Crystals of the CdI2 type and their calculated Young's modulus, elastic constant C44 and lattice parameter c

For 11 crystals of the CdI2 type, the Young's modulus, elastic constant C44 and lattice parameter c given below were obtained from PBEsol calculations performed in VASP 6.6.1.

```json
[
  {"crystal": "V2C", "Young's modulus (GPa)": 243.8, "C44 (GPa)": 48.13, "c (Å)": 4.481},
  {"crystal": "Ga2Cu", "Young's modulus (GPa)": 89.7, "C44 (GPa)": 50.11, "c (Å)": 5.966},
  {"crystal": "In2Cu", "Young's modulus (GPa)": 45.5, "C44 (GPa)": 22.97, "c (Å)": 6.302},
  {"crystal": "Al2Cd", "Young's modulus (GPa)": 45.6, "C44 (GPa)": 12.45, "c (Å)": 7.374},
  {"crystal": "IrRu2", "Young's modulus (GPa)": 582.1, "C44 (GPa)": 208.53, "c (Å)": 6.565},
  {"crystal": "NaGe2", "Young's modulus (GPa)": 43.9, "C44 (GPa)": 9.69, "c (Å)": 5.005},
  {"crystal": "CaGe2", "Young's modulus (GPa)": 73.3, "C44 (GPa)": 38.11, "c (Å)": 4.866},
  {"crystal": "Al2Cu", "Young's modulus (GPa)": 143.1, "C44 (GPa)": 82.44, "c (Å)": 6.163},
  {"crystal": "Co2Ir", "Young's modulus (GPa)": 369.6, "C44 (GPa)": 119.74, "c (Å)": 6.129},
  {"crystal": "Nb2Si", "Young's modulus (GPa)": 118.7, "C44 (GPa)": 77.24, "c (Å)": 5.353},
  {"crystal": "SrSi2", "Young's modulus (GPa)": 87.9, "C44 (GPa)": 46.30, "c (Å)": 5.020}
]
```

Al2Cd has the largest lattice parameter c in the table (7.374 Å), and V2C the smallest lattice parameter c (4.481 Å). No clear relation between elastic constant C44 and lattice parameter c is apparent in this table. Replacing one element by its heavier group homologue, as in Al2Cu 6.163 Å, Ga2Cu 5.966 Å, In2Cu 6.302 Å, changes the lattice parameter c in no single direction.